For 8 crystals of space group P-6m2 that contain nitrogen, we collect here the transverse speed of sound, elastic constant C44 and elastic constant C33 as calculated with r2SCAN using the unnamed code.

```json
[
  {"crystal": "VMo3N4", "transverse speed of sound (km/s)": 4.9, "C44 (GPa)": 159.4, "C33 (GPa)": 801.02},
  {"crystal": "TiNbN2", "transverse speed of sound (km/s)": 5.2, "C44 (GPa)": 135.4, "C33 (GPa)": 788.90},
  {"crystal": "TaMo3N4", "transverse speed of sound (km/s)": 4.7, "C44 (GPa)": 249.7, "C33 (GPa)": 765.38},
  {"crystal": "TiMoN2", "transverse speed of sound (km/s)": 5.6, "C44 (GPa)": 215.4, "C33 (GPa)": 750.63},
  {"crystal": "NbMo3N4", "transverse speed of sound (km/s)": 5.1, "C44 (GPa)": 242.8, "C33 (GPa)": 741.95},
  {"crystal": "HfTaNb2N4", "transverse speed of sound (km/s)": 4.2, "C44 (GPa)": 176.7, "C33 (GPa)": 655.23},
  {"crystal": "HfNbN2", "transverse speed of sound (km/s)": 3.9, "C44 (GPa)": 141.9, "C33 (GPa)": 609.91},
  {"crystal": "HfMoN2", "transverse speed of sound (km/s)": 3.4, "C44 (GPa)": 136.0, "C33 (GPa)": 451.95}
]
```

Broadly, crystals with a higher transverse speed of sound also tend to have a higher elastic constant C33. Still, there are departures from the trend, such as TiMoN2 and VMo3N4. Here TiMoN2 has the higher transverse speed of sound, at 5.6 km/s against 4.9 km/s, while its elastic constant C33 is lower, at 750.63 GPa against 801.02 GPa. A similar case is NbMo3N4 compared with TaMo3N4. Although the transverse speed of sound of NbMo3N4 is higher (5.1 km/s versus 4.7 km/s), its elastic constant C33 is lower, at 741.95 GPa compared with 765.38 GPa. When a single element is replaced by the next heavier member of its group, the transverse speed of sound does not change in one direction (VMo3N4 4.9 km/s, NbMo3N4 5.1 km/s, TaMo3N4 4.7 km/s).